The table lists the electron affinity and band gap of 8 films with (010) faces, calculated with r2SCAN in VASP 6.6.1. Structures were not relaxed with the method used here but earlier, with LDA.

```json
[
  {"crystal": "PdPtSe2S2(010)", "crystal structure": "P2_1/c", "film": "5.6 Å", "electron affinity (eV)": 4.94, "band gap (eV)": 0.3},
  {"crystal": "GeSnS2(010)", "crystal structure": "Cm", "film": "5.8 Å", "electron affinity (eV)": 3.93, "band gap (eV)": 0.3},
  {"crystal": "Sb4Te3S3(010)", "crystal structure": "C2/m", "film": "8.2 Å", "electron affinity (eV)": 4.01, "band gap (eV)": 1.0},
  {"crystal": "GaAlAs2(010)", "crystal structure": "Cm", "film": "6.0 Å", "electron affinity (eV)": 4.46, "band gap (eV)": 1.2},
  {"crystal": "Si2GeN4(010)", "crystal structure": "P2_1/m", "film": "7.4 Å", "electron affinity (eV)": 4.72, "band gap (eV)": 1.3},
  {"crystal": "GaAl3As4(010)", "crystal structure": "Cm", "film": "9.9 Å", "electron affinity (eV)": 3.85, "band gap (eV)": 1.8},
  {"crystal": "Ta2O5(010)", "crystal structure": "Cmmm", "film": "6.4 Å", "electron affinity (eV)": 3.42, "band gap (eV)": 2.4},
  {"crystal": "MgZn2S3(010)", "crystal structure": "–", "film": "12 Å, S at the surface", "electron affinity (eV)": 2.94, "band gap (eV)": 3.3}
]
```

In most cases, a crystal with a larger band gap has a smaller electron affinity. Si2GeN4(010) goes against this tendency. Its band gap is larger than that of GeSnS2(010) (1.3 eV against 0.3 eV), yet its electron affinity, 4.72 eV, is larger than the 3.93 eV of GeSnS2(010).